**Computed density, volume per atom and minimum direct gap for crystals of space group R3m**

Collected here are the density, volume per atom and minimum direct gap of 8 crystals of space group R3m. None of the values is taken from experiment, since each was obtained in a PBE+D3 calculation with CP2K.

```
crystal   density (g/cm³)  volume per atom (Å³)  minimum direct gap (eV)
AlBN2                 3.3                   8.2                     4.01
SiC                   3.2                  10.4                     3.24
AlBP2                 2.6                  15.9                     1.56
LaCuNCl               4.5                  23.2                     2.33
Al2SbP                3.5                  24.8                     0.37
AlGaSbAs              4.6                  26.6                     0.30
ZnCdTe2               5.6                  31.8                     0.67
HgPbTe2               7.1                  38.5                     0.76
```

The calculated density reaches its largest value for HgPbTe2, namely 7.1 g/cm³, and its smallest for AlBP2, namely 2.6 g/cm³. As a rule, though not without exceptions, the crystals with a higher density are also those with a larger volume per atom. Not all crystals follow the trend, as AlBN2 and AlBP2 show. The density is higher for AlBN2 (3.3 g/cm³ versus 2.6 g/cm³), but the volume per atom of AlBN2, 8.2 Å³, is smaller than that of AlBP2, 15.9 Å³. To obtain the density in g/cm³, the mean atomic mass in u is divided by the volume per atom in Å³, and the quotient is multiplied by 1.6605. The 4 crystals that contain aluminium have a mean density of 3.5 g/cm³, while the remaining crystals average 5.1 g/cm³.